Below you'll find the elastic constant C13 and elastic constant C11 of 11 crystals that contain sulfur. Everything was calculated in VASP at the PBE+D3(BJ) level. The mean atomic mass follows directly from the chemical formula, so no calculation was needed for it.

| crystal | structure | C13 (GPa) | C11 (GPa) | mean atomic mass (u) |
|---|---|---|---|---|
| PtS2 | CdI2 type | 31.72 | 231.3 | 86.40 |
| WSeS | R3m | 16.40 | 228.4 | 98.29 |
| Mo2TeSe2S | R3m | 17.96 | 184.0 | 84.92 |
| Al2S3 | P-3m1 | 10.05 | 164.7 | 30.03 |
| LiBiSO | P4/nmm | 44.57 | 150.0 | 65.99 |
| Ga2S3 | P-3m1 | 12.89 | 149.3 | 47.13 |
| In2S3 | P-3m1 | 16.53 | 112.2 | 65.16 |
| Al4SeS3 | P3m1 | 9.78 | 107.0 | 35.38 |
| Ga2SeS | P3m1 | 11.50 | 102.2 | 62.62 |
| Ga3InSe2S2 | P3m1 | 10.85 | 90.5 | 68.26 |
| InS | P-6m2 | 13.60 | 74.2 | 73.44 |

In most cases, a crystal with a higher mean atomic mass also has a higher elastic constant C13. One exception is WSeS against LiBiSO: WSeS has the higher mean atomic mass (98.29 u versus 65.99 u), but its elastic constant C13 is lower, 16.40 GPa versus 44.57 GPa. In the series Al2S3 10.05 GPa, Ga2S3 12.89 GPa, In2S3 16.53 GPa, one element moves down its group, and elastic constant C13 increases every time. LiBiSO has the highest elastic constant C13 here, 44.57 GPa. At the other end is Al4SeS3, with 9.78 GPa. If you only looked at mean atomic mass, you'd call LiBiSO (65.99 u) and In2S3 (65.16 u) alike. Their elastic constant C13 of 44.57 GPa and 16.53 GPa says otherwise.